The table below gives the band gap, elastic constant C13, volume per atom and effective hole mass of 15 crystals that contain silicon, calculated with r2SCAN in VASP.

| crystal | structure | band gap (eV) | C13 (GPa) | volume per atom (Å³) | hole mass (mₑ) |
|---|---|---|---|---|---|
| ZrSiO4 | I4_1/amd | 5.2 | 154.19 | 10.960 | 2.35 |
| CrSi2 | P6_422 | 0.6 | 115.27 | 11.587 | 1.15 |
| SiO2 | P4_12_12 | 6.3 | -9.28 | 14.389 | 1.86 |
| Si13Sn | R3 | 0.8 | 40.27 | 20.960 | 0.22 |
| Be2SiGeAs4 | I-4 | 0.9 | 50.09 | 19.387 | 0.22 |
| ThSiO4 | I4_1/amd | 5.6 | 126.48 | 13.486 | 1.28 |
| Be2SiSnAs4 | I-4 | 1.0 | 48.61 | 20.591 | 0.20 |
| Hf2SiGeO8 | I-4m2 | 5.6 | 154.09 | 11.109 | 2.62 |
| Ga2SiSe | I-42d | 1.4 | 45.39 | 23.158 | 0.20 |
| In2CdSiAs4 | I-42m | 0.6 | 49.83 | 26.189 | 0.12 |
| Si7Ge | P-4m2 | 0.7 | 59.54 | 20.404 | 0.21 |
| CdSiSb2 | I-42d | 0.5 | 40.70 | 30.398 | 0.09 |
| SnSiO4 | P-42_1m | 2.9 | 167.84 | 9.845 | 1.54 |
| Si2SnC3 | P6_3mc | 1.4 | 58.07 | 12.165 | 0.56 |
| Si3Sn | P-4m2 | 0.4 | 52.21 | 23.475 | 0.17 |

The volume per atom and the elastic constant C13 tend to move in opposite directions: crystals with a larger volume per atom mostly show a lower elastic constant C13. For Si3Sn and SiO2 the tendency is reversed. The volume per atom is 23.475 Å³ for Si3Sn and 14.389 Å³ for SiO2, while the elastic constant C13 is 52.21 GPa and -9.28 GPa, so that the elastic constant C13 of Si3Sn is higher despite its larger volume per atom. Comparing In2CdSiAs4 with Si13Sn gives a further counterexample: the volume per atom is 26.189 Å³ for In2CdSiAs4 and 20.960 Å³ for Si13Sn, whereas the elastic constant C13 is 49.83 GPa for In2CdSiAs4 and 40.27 GPa for Si13Sn, so the elastic constant C13 of In2CdSiAs4 is higher despite its larger volume per atom. Of the crystals in the table, SnSiO4 has the highest elastic constant C13, at 167.84 GPa, and SiO2 has the lowest elastic constant C13, at -9.28 GPa.